Crystals of space group P4_122: maximum atomic spin moment and band gap on the k-point mesh

For 8 crystals of space group P4_122, the maximum atomic spin moment and band gap on the k-point mesh were calculated with r2SCAN using VASP. The results are given in the table. All crystal structures were relaxed beforehand with PBE+U. A gap below 0.1 eV counts as zero.

| crystal | max. spin moment of an atom (μB) | gap on the k-point mesh (eV) |
|---|---|---|
| VZnCuO4 | 0.9 | 0.00 |
| CoCu2F4 | 2.8 | 0.64 |
| MgHfNiO4 | 1.7 | 2.77 |
| LiCoOsO4 | 2.6 | 0.00 |
| LiMnAgF4 | 4.6 | 1.45 |
| MnCu2F4 | 4.6 | 0.68 |
| LiVZnO4 | 0.0 | 2.06 |
| NbMnAgO4 | 4.5 | 1.90 |

The mean maximum atomic spin moment is 4.6 μB over the 3 entries that contain manganese and 1.6 μB over all other entries. Within this table, the maximum atomic spin moment cannot be inferred from the band gap on the k-point mesh. The two show no clear trend.